Below are elastic constant C44 and mean nearest-neighbour distance of 11 crystals that contain copper. They come from PET-OMAD-S calculations run in UPET.

```
crystal,structure,C44 (GPa),mean nearest-neighbour distance (Å)
Ba2Cu2SbP,P-6m2,30.21,2.7829
TaGaCu2,Heusler,36.76,2.6063
TiNbAl4Cu2,P-4m2,52.06,2.6852
AlCuAg,P3m1,52.65,2.5880
SrZn3Cu2,P6/mmm,43.35,2.6376
NbCu,P4/mmm,95.66,2.7355
CuSiP2,I-42d,22.04,2.2420
Al4Cu,I4/mmm,31.22,2.6758
TaCu2Ir,P4/mmm,89.42,2.6289
CuMo,P4/mmm,121.61,2.5529
CuI,wurtzite,13.25,2.5741
```

The elastic constant C44 ranges from 13.25 GPa for CuI to 121.61 GPa for CuMo. Knowing the elastic constant C44 of a crystal here says little about its mean nearest-neighbour distance.